Crystals of space group P3m1: longitudinal speed of sound, Poisson's ratio and transverse speed of sound

This table covers longitudinal speed of sound, Poisson's ratio and transverse speed of sound for 10 crystals of space group P3m1. The numbers come from calculations. They were run in UPET 0.3.1 with PET-OMat-S. One column is not computed: the mean atomic mass. It is taken from the formula.

```
crystal    longitudinal speed of sound (km/s)  Poisson's ratio  mean atomic mass (u)  transverse speed of sound (km/s)
Nb4CN3                                    7.5            0.318                  53.2                             3.872
Ni2AgRh                                   4.9            0.340                  82.0                             2.411
YAuS2                                     3.3            0.395                  87.5                             1.382
CdSnP2                                    4.2            0.312                  73.3                             2.185
ScIn2N3                                   5.9            0.317                  52.8                             3.050
FeNiPt2                                   4.4            0.351                 126.2                             2.120
Al2GaAsN2                                 6.7            0.274                  37.8                             3.756
In2AuPd2                                  3.4            0.392                 127.9                             1.429
TaWCN                                     6.4            0.255                  97.7                             3.657
Si5Ge7                                    5.8            0.203                  54.1                             3.565
```

Nb4CN3 has the highest longitudinal speed of sound in the table, at 7.5 km/s. YAuS2 has the lowest, at 3.3 km/s. Compare the transverse speed of sound with the longitudinal speed of sound. Crystals with a higher transverse speed of sound mostly have a higher longitudinal speed of sound too. This is a tendency, not a rule. An exception is CdSnP2 compared with FeNiPt2. Its transverse speed of sound is higher: 2.185 km/s versus 2.120 km/s. Its longitudinal speed of sound is lower: 4.2 km/s versus 4.4 km/s. 4 of the crystals contain nitrogen. Their mean longitudinal speed of sound is 6.6 km/s. For the others it is 4.3 km/s.